Data on sheets that contain tin: band gap, electron affinity and ionisation energy

This table collects calculated band gap, electron affinity and ionisation energy for 18 sheets that contain tin, obtained with HSEsol as implemented in VASP. All calculations use structures relaxed beforehand with PBE.

```
crystal     band gap (eV)  electron affinity (eV)  ionisation energy (eV)
V2Sn3O8               3.2                   3.192                    6.35
Sn4Te3Se              1.1                   3.441                    4.58
MgSnP2S6              2.6                   3.666                    6.30
SnPbI4                2.7                   3.920                    6.64
SnPbI2Br2             2.7                   4.152                    6.85
SnPbBr4               2.9                   4.234                    7.18
GeSnBrN               1.3                   4.421                    5.75
Sn2BrN                1.1                   4.745                    5.80
SnS2                  2.3                   5.115                    7.44
Sn2Se3S               1.4                   5.227                    6.64
HfSn2S6               1.8                   5.501                    7.35
ZrHfSn4S12            1.8                   5.530                    7.35
ZrSn2S6               1.8                   5.553                    7.35
SiSnF8                6.6                   5.862                   12.44
HfSnS4                1.1                   6.216                    7.28
GeSnF8                6.2                   6.245                   12.48
TiSnF8                6.0                   6.448                   12.49
SnPbF8                4.5                   7.605                   12.10
```

At 7.605 eV, the electron affinity of SnPbF8 is the largest in the table, while V2Sn3O8 has the smallest, 3.192 eV. There is a tendency for the ionisation energy to be higher where the electron affinity is larger. This does not hold for HfSnS4 and SnS2. The electron affinity of HfSnS4 is larger (6.216 eV against 5.115 eV), while its ionisation energy is lower (7.28 eV against 7.44 eV). An exception of the same kind is Sn2BrN compared with SnPbI4. Here Sn2BrN has the larger electron affinity (4.745 eV against 3.920 eV for SnPbI4), and its ionisation energy is nevertheless lower (5.80 eV against 6.64 eV). The 4 crystals that contain fluorine have a mean electron affinity of 6.540 eV, while the others average 4.637 eV. For HfSnS4 and GeSnF8, the electron affinity is nearly identical (6.216 eV, 6.245 eV), while the ionisation energy is 7.28 eV and 12.48 eV respectively.